This entry collects 8 point defects in crystals that contain oxygen. For each one, the change in volume per atom, substitution energy and distance to the site's neighbours were calculated with PET-MAD-S 1.6, and the runs were done in UPET.

| crystal | crystal structure | defect | change in volume (%) | substitution energy (eV) | mean distance to neighbours (Å) |
|---|---|---|---|---|---|
| HfSnO4 | Cmmm | Ga-doped, cell of 24 atoms | -2.01 | 7.611 | 2.013 |
| Mg3CuO4 | Pm-3m | Au-doped, cell of 32 atoms | 3.54 | 2.921 | 2.277 |
| SiGeO4 | Cmmm | Sb-doped, cell of 24 atoms | 3.39 | 2.803 | 1.956 |
| Ti2CO | R-3m | P-doped, cell of 28 atoms | 3.84 | 2.166 | 2.288 |
| Sr2TiRuO6 | P4/mmm | Ba-doped, cell of 40 atoms | 0.80 | 0.188 | 2.809 |
| WO3 | P-42_1m | Nb-doped, cell of 32 atoms | 1.40 | -0.214 | 1.988 |
| CsOs2O6 | Fd-3m | Ba-doped, cell of 36 atoms | -1.03 | -2.489 | 2.961 |
| Li2NbBiO6 | R3 | W-doped, cell of 40 atoms | -1.12 | -6.720 | 1.944 |

The highest substitution energy in the table belongs to Ga-doped HfSnO4, at 7.611 eV. At the other end, W-doped Li2NbBiO6 has the lowest substitution energy, at -6.720 eV. Within this table, the substitution energy and the change in volume per atom look unrelated.

These are neutral defects. Any atom added or removed is taken from or given to the pure element.